# Electron mean free path at 300 K, density and mean nearest-neighbour distance of crystals that contain nitrogen

For 8 crystals that contain nitrogen, the electron mean free path at 300 K, density and mean nearest-neighbour distance were calculated at the PBEsol level in the unnamed plane-wave code. The results are tabulated below. No calculation was needed for the mean atomic mass, which followed from the formula.

| crystal | electron mean free path at 300 K (nm) | density (g/cm³) | mean atomic mass (u) | mean nearest-neighbour distance (Å) |
|---|---|---|---|---|
| HfTa2NbN4 (Pmm2) | 7 | 13.2 | 86.17 | 2.21 |
| Hf2NbAlN4 (I-4m2) | 5 | 10.4 | 66.61 | 2.10 |
| TaNb4C2N3 (P-6m2) | 6 | 9.4 | 61.86 | 2.21 |
| Ni3N (P6_322) | 6 | 8.3 | 47.52 | 1.86 |
| NbN (Cm) | 4 | 7.6 | 53.46 | 2.09 |
| Zr3TiN4 (I4/mmm) | 4 | 7.0 | 47.20 | 2.22 |
| ZrTiN2 (P-6m2) | 10 | 6.6 | 41.78 | 2.17 |
| Ti4CN3 (I4/mmm) | 6 | 5.4 | 30.69 | 2.10 |

Similar mean nearest-neighbour distance did not mean similar electron mean free path at 300 K here: HfTa2NbN4 and Zr3TiN4 had 2.21 Å and 2.22 Å, but 7 nm and 4 nm. The mean nearest-neighbour distance and the electron mean free path at 300 K appeared unrelated for this set.